Surface energy and mean nearest-neighbour distance of films with (11-20) faces that contain nitrogen

The table below lists the surface energy and mean nearest-neighbour distance of 17 films with (11-20) faces that contain nitrogen, all calculated with MACE-MPA-0 in MACE 0.3.16.

| crystal | crystal structure | film | surface energy (J/m²) | mean nearest-neighbour distance (Å) |
|---|---|---|---|---|
| CrMoCN(11-20) | P3m1 | 4.2 Å | 2.2 | 1.968 |
| AlInSbN(11-20) | P3m1 | 5.9 Å | 0.4 | 2.120 |
| AlN(11-20) | wurtzite | 4.7 Å | 2.2 | 1.829 |
| ScGaN2(11-20) | R-3m | 6.2 Å | 1.7 | 1.995 |
| Zr2CN(11-20) | R-3m | 6.5 Å | 2.8 | 2.164 |
| AlGa2N3(11-20) | P3m1 | 7.9 Å | 1.7 | 1.883 |
| GaInSbN(11-20) | P3m1 | 7.8 Å | 0.2 | 2.160 |
| WMoN(11-20) | R3m | 4.3 Å | 2.2 | 2.037 |
| YSc2AlN4(11-20) | R3m | 6.4 Å | 1.8 | 2.012 |
| VFe2N3(11-20) | P3m1 | 6.0 Å | 1.1 | 1.785 |
| HfMoN2(11-20) | P-6m2 | 5.9 Å | 1.5 | 2.082 |
| Ca2IN(11-20) | R-3m | 3.8 Å | 0.4 | 2.490 |
| WSiN2(11-20) | P3m1 | 5.8 Å | 1.8 | 1.814 |
| TiNbN2(11-20) | P-6m2 | 8.8 Å | 2.4 | 2.087 |
| Ga2AsN(11-20) | R3m | 7.3 Å | 0.3 | 2.059 |
| VN(11-20) | WC type | 6.8 Å | 2.1 | 1.970 |
| Zr3NbC2N2(11-20) | R-3m | 4.8 Å | 2.8 | 2.219 |

Knowing the mean nearest-neighbour distance of a crystal here tells you little about its surface energy, since the two show no clear connection. Compare Zr2CN(11-20) and GaInSbN(11-20): their mean nearest-neighbour distance is almost the same (2.164 Å and 2.160 Å), but their surface energy clearly differs, 2.8 J/m² against 0.2 J/m².